Films that contain tungsten: work function and density of states near the Fermi level

Calculations with PBE in CP2K 2026.2 provided the work function and density of states near the Fermi level of 18 films that contain tungsten, which are summarized in the table below. These calculations start from structures that had previously been relaxed with PBEsol.

```
crystal         crystal structure                    film  work function (eV)  DOS within 0.2 eV of the Fermi level (states/eV per atom)
WMo(001)                     Pmmm                  15.6 Å                4.63                                                      0.649
WSi2(110)                  I4/mmm                  20.4 Å                4.41                                                      0.330
WMoN2(10-10)                P-3m1                   9.8 Å                4.42                                                      0.453
NbW2CN2(100)                   C2                  12.1 Å                3.62                                                      0.346
HfTiW2O8(010)                Cmmm                   6.9 Å                5.11                                                      0.548
TaWSi4(100)                  C2/m                  16.0 Å                4.38                                                      0.408
NbWO4(100)                P-42_1m                   4.9 Å                4.54                                                      0.448
NiW3(111)              Cu3Au type                   8.9 Å                5.00                                                      1.111
WMo2(001)                  I4/mmm                   4.7 Å                3.97                                                      1.996
Rb2WCl6(111)                Fm-3m                   5.7 Å                3.94                                                      1.314
In2WMoAs2(100)               C2/m                  14.0 Å                4.06                                                      0.645
WSiGe(010)                   Pmmn                   8.0 Å                4.52                                                      0.689
WO2(001)                   rutile                   9.3 Å                3.27                                                      0.322
HfWO4(101)                 P4/mmm                  11.4 Å                3.80                                                      0.585
TaWC(11-20)                  P3m1                   6.1 Å                3.97                                                      0.708
NbW(010)                     Cmme                   6.8 Å                4.86                                                      0.983
RuWO4(010)                      –  14 Å, O at the surface                5.24                                                      0.410
TaW(010)                     Cmmm                   9.1 Å                4.76                                                      0.780
```

The highest density of states near the Fermi level in the table belongs to WMo2(001), at 1.996 states/eV per atom, and the lowest to WO2(001), at 0.322 states/eV per atom. No clear connection between the work function and the density of states near the Fermi level can be seen in these data. WMo2(001) and Rb2WCl6(111) have nearly the same work function (3.97 eV and 3.94 eV), but their density of states near the Fermi level differs clearly: 1.996 states/eV per atom against 1.314 states/eV per atom.